Comparison of density, Debye temperature and shear modulus across crystals of space group Pm-3m

Calculations with MACE-MPA-0 in MACE were carried out for 12 crystals of space group Pm-3m, and the resulting density, Debye temperature and shear modulus are tabulated below.

```
crystal   density (g/cm³)  elastic Debye temperature (K)  shear modulus (GPa)
Ca3PN                 2.6                         512.70                 48.0
Ca3AsN                3.2                         448.38                 46.3
Na3IO                 3.3                         335.71                 26.4
Ca3SbN                3.7                         400.21                 44.3
Ca3ZnO4               3.9                         588.97                 69.8
Ca3BiN                4.8                         327.66                 39.4
Sr3NiO4               5.0                         458.20                 61.7
Ge4Te3S               5.7                         271.64                 33.6
AlIn3Se4              5.7                         201.95                 18.2
Ti3InC                5.9                         479.38                 76.6
MgPb3S4               6.3                         226.85                 25.5
HfTa3C4              13.9                         593.49                229.3
```

At one end of the range lies HfTa3C4, whose Debye temperature of 593.49 K is the highest in the table. At the other end lies AlIn3Se4, with 201.95 K. If the crystals are compared pairwise, the one with the higher shear modulus mostly also has the higher Debye temperature. The trend does not hold for Ca3BiN and Na3IO: although Ca3BiN has the higher shear modulus of the two (39.4 GPa against 26.4 GPa), its Debye temperature of 327.66 K is lower than the 335.71 K of Na3IO.